## Numerical results for crystals of space group R32: effective hole mass, volume per atom and band gap

For 9 crystals of space group R32, the effective hole mass, volume per atom and band gap were calculated with LDA, using VASP 6.6.1, and are listed below.

```
crystal	hole mass (mₑ)	volume per atom (Å³)	band gap (eV)
TaNbH2O6	0.7	8.7	2.1
CaHfAl2O6	0.9	9.5	4.0
SrTiAl2O6	1.3	9.8	1.9
LaScAl2O6	1.0	9.9	3.7
LaLuAl2O6	0.9	10.1	4.9
HfAl2PbO6	1.2	10.1	2.3
LaYAl2O6	1.0	10.2	4.5
BaHfAl2O6	1.0	10.4	3.2
Ag3AuS2	0.8	21.8	0.9
```

Ag3AuS2 shows the largest volume per atom in the table, 21.8 Å³. The smallest volume per atom, 8.7 Å³, belongs to TaNbH2O6. Ordering the crystals by volume per atom gives no recognisable order in the effective hole mass. With LDA, calculated volumes are usually a little too small, which makes the densities a little too high. The calculations say nothing about whether every crystal here can be made. Some have so far existed only on paper.